**Films with (11-20) faces and their mean nearest-neighbour distance and surface energy**

The following table gives the mean nearest-neighbour distance and surface energy for 13 films with (11-20) faces. Every entry is the result of a PBE calculation performed with GPAW.

| crystal | crystal structure | film | mean nearest-neighbour distance (Å) | surface energy (J/m²) |
|---|---|---|---|---|
| SiC(11-20) | R-3m | 6.2 Å | 1.68 | 2.352 |
| YAlN2(11-20) | R3m | 3.4 Å | 1.90 | 0.845 |
| HfSiC2(11-20) | P3m1 | 5.0 Å | 1.95 | 1.786 |
| InBP2(11-20) | R3m | 5.5 Å | 2.09 | 0.084 |
| TaNbC2(11-20) | R-3m | 4.8 Å | 2.18 | 3.296 |
| Al2BAs3(11-20) | P3m1 | 7.7 Å | 2.26 | 0.517 |
| ZnS(11-20) | P6_3mc | 3.8 Å | 2.26 | 0.307 |
| GaAlAs2(11-20) | P3m1 | 8.1 Å | 2.46 | 0.549 |
| TaNbP2(11-20) | P-6m2 | 8.3 Å | 2.49 | 2.420 |
| CdHgS2(11-20) | P3m1 | 6.3 Å | 2.50 | 0.254 |
| TaS(11-20) | WC type | 4.9 Å | 2.50 | 0.903 |
| AlInSbAs(11-20) | R3m | 8.7 Å | 2.60 | 0.350 |
| Hf(11-20) | hcp | 9.6 Å | 3.04 | 1.845 |

I have looked for a pattern linking surface energy and mean nearest-neighbour distance in these data and found none that is clear. No crystal in the table exceeds Hf(11-20) in mean nearest-neighbour distance (3.04 Å), and none falls below SiC(11-20) (1.68 Å).